### Table of lattice parameter c, band gap and density for crystals of space group P4_2/mnm

We ran WC calculations in SIESTA 5.4.2 on 6 crystals of space group P4_2/mnm, and the table shows the resulting lattice parameter c, band gap and density. The mean atomic mass is not a result of the calculations but follows directly from the chemical formula.

| crystal | mean atomic mass (u) | c (Å) | band gap (eV) | density (g/cm³) |
|---|---|---|---|---|
| MoO2 | 42.65 | 2.70 | 0.0 | 6.51 |
| CdO | 64.20 | 3.66 | 0.0 | 6.28 |
| ZnS | 48.72 | 3.86 | 2.4 | 3.90 |
| ZnO | 40.69 | 3.25 | 0.9 | 5.47 |
| ZnSe | 72.18 | 4.07 | 1.4 | 4.93 |
| MgO | 20.15 | 3.30 | 3.2 | 2.63 |

No steady trend appears in the series ZnO 0.9 eV, ZnS 2.4 eV, ZnSe 1.4 eV: as one element is exchanged for the next one down its group, the band gap changes direction along the way. On the whole, the density runs against the band gap: where the band gap is larger, the density tends to be lower.